The table below gives the bulk modulus, formation energy and volume per atom of 13 crystals of space group Imm2, all calculated with SevenNet-0 in SevenNet.

```
crystal,bulk modulus (GPa),formation energy (eV/atom),volume per atom (Å³)
SrLaBi,34,-0.71,37.12
In5Sb2As3,39,-0.18,32.26
AlGa2SbAs2,52,-0.30,25.66
GaIn2As2N,52,-0.02,22.45
AlGa2P2N,83,-0.41,17.36
Cd3Cu4O7,89,-0.69,12.25
Al3PN2,127,-0.94,13.21
ZrAu7Pt,135,-0.27,18.12
ScGaCu2O4,137,-1.87,12.28
Hf2Ti2NbC3N2,276,-1.24,11.18
Ti4MoCN4,279,-1.33,9.76
Ti4TaCN4,284,-1.51,9.94
TaMoN2,319,-0.66,10.80
```

Of the crystals in the table, GaIn2As2N has the highest formation energy, −0.02 eV/atom, and ScGaCu2O4 the lowest formation energy, −1.87 eV/atom. There is a tendency for the volume per atom to be larger in crystals whose formation energy is higher. Not every pair follows the tendency. ZrAu7Pt has a higher formation energy than SrLaBi (−0.27 eV/atom against −0.71 eV/atom), yet its volume per atom of 18.12 Å³ is smaller than the 37.12 Å³ of SrLaBi. Likewise, the formation energy of TaMoN2 is higher than that of Al3PN2 (−0.66 eV/atom and −0.94 eV/atom), yet its volume per atom is smaller, with 10.80 Å³ for TaMoN2 and 13.21 Å³ for Al3PN2. Averaged over the 3 crystals that contain arsenic, the formation energy is −0.17 eV/atom, against −0.96 eV/atom for the rest.